Calculated formation energy, elastic constant C44, lattice parameter a and transverse speed of sound of crystals of space group Pm-3m that contain sulfur

For 7 crystals of space group Pm-3m that contain sulfur, the formation energy, elastic constant C44, lattice parameter a and transverse speed of sound below were calculated with SevenNet-0 using SevenNet.

\begin{tabular}{lrrrr}
\hline
crystal & formation energy (eV/atom) & C44 (GPa) & a (Å) & transverse speed of sound (km/s) \\
\hline
Ba3SiS & -0.7122 & 7 & 5.8821 & 1.87 \\
Lu3PbS4 & -1.4151 & 4 & 5.5636 & 1.39 \\
Ca3SnS & -1.1428 & 15 & 5.2951 & 2.70 \\
Ca3ZnS4 & -1.6757 & 28 & 5.5982 & 3.27 \\
LaLu3S4 & -1.9026 & 13 & 5.5164 & 1.93 \\
Lu3InS4 & -1.4633 & 5 & 5.4712 & 1.55 \\
Mg3ZnS4 & -1.1851 & 46 & 5.1993 & 3.40 \\
\hline
\end{tabular}

Mg3ZnS4 has the highest elastic constant C44 in the table (46 GPa), Lu3PbS4 the lowest elastic constant C44 (4 GPa). Without exception, a crystal with a higher place by transverse speed of sound also has a higher place by elastic constant C44. Of the crystals, 3 contain lutetium. Their mean elastic constant C44 is 7 GPa, against 24 GPa for the rest.